### A comparison of effective electron mass, effective hole mass and band gap across crystals of space group P-4m2

The effective electron mass, effective hole mass and band gap shown below were computed for 11 crystals of space group P-4m2 using LDA in FLEUR. Before these calculations, the crystal structures had been relaxed with PBEsol. The mean atomic mass simply reflects the formula of each crystal and is not a calculated result.

| crystal | electron mass (mₑ) | hole mass (mₑ) | mean atomic mass (u) | band gap (eV) |
|---|---|---|---|---|
| Na2MgZnAs2 | 0.055 | 0.13 | 47.58 | 0.4 |
| AlBP2 | 0.445 | 0.32 | 24.93 | 0.5 |
| MgZnO2 | 0.262 | 0.86 | 30.42 | 1.9 |
| CdPbTe2 | 0.230 | 0.51 | 143.70 | 0.4 |
| CdPbSe2 | 0.282 | 0.64 | 119.39 | 0.6 |
| B2PN | 0.251 | 0.26 | 16.65 | 0.4 |
| ZnCdSe2 | 0.057 | 0.14 | 83.93 | 0.6 |
| CdZnS2 | 0.130 | 0.29 | 60.48 | 1.2 |
| MgHgS2 | 0.134 | 0.32 | 72.25 | 1.0 |
| AlInAs2 | 0.043 | 0.09 | 72.91 | 0.5 |
| YGaN2 | 0.223 | 1.36 | 46.66 | 0.4 |

On the whole, the effective hole mass is larger where the effective electron mass is larger, although the trend is not strict. Among the departures from this tendency is AlBP2. Its effective electron mass of 0.445 mₑ exceeds the 0.223 mₑ of YGaN2, whereas its effective hole mass (0.32 mₑ) is smaller than the 1.36 mₑ found for YGaN2. The largest effective hole mass in the table belongs to YGaN2 (1.36 mₑ), and the smallest to AlInAs2 (0.09 mₑ). Calculations with LDA generally underestimate band gaps relative to measurement.